Here we look at 9 crystals of space group P-6m2 that contain nitrogen. Their net spin moment per atom and lattice parameter a were calculated with PBE, using Quantum ESPRESSO, and are collected in the table.

| crystal | net moment per atom (μB) | a (Å) |
|---|---|---|
| CrWN2 | 0.369 | 2.84 |
| MnMoN2 | 0.731 | 2.85 |
| CrW2N3 | 0.330 | 2.86 |
| NbCrN2 | 0.195 | 2.86 |
| Ti2TaN3 | 0.199 | 2.92 |
| TiNbN2 | 0.185 | 2.96 |
| ZrTiN2 | 0.142 | 3.08 |
| Sc2MnSiN4 | 0.545 | 3.55 |
| Sc2CrSiN4 | 0.408 | 3.65 |

Comparing the net spin moment per atom and the lattice parameter a column, we find no clear trend between them. The 3 crystals that contain titanium have a mean net spin moment per atom of 0.175 μB. The others have a mean of 0.430 μB. The net spin moment per atom ranges from 0.142 μB for ZrTiN2 up to 0.731 μB for MnMoN2.